For 7 crystals of space group P-6m2 that contain oxygen, the table gives the elastic constant C11 and minimum optical phonon frequency as calculated in SevenNet 0.13.0 at the SevenNet-0+D3(BJ) level.

```json
[
  {"crystal": "Lu4P2O3", "C11 (GPa)": 156.69, "min. optical phonon at Γ (cm⁻¹)": -105.6},
  {"crystal": "AlGaIn2O6", "C11 (GPa)": 262.93, "min. optical phonon at Γ (cm⁻¹)": 83.3},
  {"crystal": "AlGaBi2O6", "C11 (GPa)": 179.67, "min. optical phonon at Γ (cm⁻¹)": 57.6},
  {"crystal": "Y4P2O3", "C11 (GPa)": 156.37, "min. optical phonon at Γ (cm⁻¹)": -139.3},
  {"crystal": "GaInBi2O6", "C11 (GPa)": 173.36, "min. optical phonon at Γ (cm⁻¹)": 48.0},
  {"crystal": "CsCdCO3F", "C11 (GPa)": 84.09, "min. optical phonon at Γ (cm⁻¹)": -237.8},
  {"crystal": "GaTlBi2O6", "C11 (GPa)": 155.65, "min. optical phonon at Γ (cm⁻¹)": 25.2}
]
```

The elastic constant C11 and the minimum optical phonon frequency tend to rise together: a higher elastic constant C11 usually comes with a higher minimum optical phonon frequency. The tendency does not hold for Lu4P2O3 and GaTlBi2O6. Although Lu4P2O3 has a higher elastic constant C11 (156.69 GPa against 155.65 GPa), its minimum optical phonon frequency of −105.6 cm⁻¹ is lower than the 25.2 cm⁻¹ of GaTlBi2O6. The 4 crystals that contain gallium have a mean elastic constant C11 of 192.90 GPa, the others a mean of 132.38 GPa. Similar elastic constants C11 do not guarantee similar minimum optical phonon frequencies: Lu4P2O3 has 156.69 GPa and −105.6 cm⁻¹, GaTlBi2O6 has 155.65 GPa and 25.2 cm⁻¹. The table lists imaginary phonon frequencies as negative numbers. Where one appears, the structure is not stable in this form.